For 10 crystals that contain germanium, the elastic constant C12 and band gap were calculated with rev-vdW-DF2 using CP2K, and the results are given below.

```
crystal             C12 (GPa)  band gap (eV)
GeBiSbTe4 (R3m)          17.0            0.4
GeSb2Se4 (R3m)           24.6            0.3
GeSe (R3m)               25.0            0.5
Si3Ge5Pb2 (I-4m2)        25.8            0.0
GeSn (wurtzite)          28.1            0.0
GeSn (R-3m)              28.5            0.0
Ge2TeS (P4/mmm)          51.1            0.0
Ge2TeSe (P4/mmm)         51.9            0.0
Ge3C (R3m)               54.5            0.0
TaGe (zinc blende)       86.1            0.0
```

The elastic constant C12 ranges from 17.0 GPa for GeBiSbTe4 to 86.1 GPa for TaGe. As a tendency, the elastic constant C12 decreases as the band gap increases, so crystals with a larger band gap mostly show a lower elastic constant C12. The tendency does not hold for GeSe and GeBiSbTe4. Although the band gap of GeSe is larger (0.5 eV against 0.4 eV), its elastic constant C12 is higher (25.0 GPa against 17.0 GPa).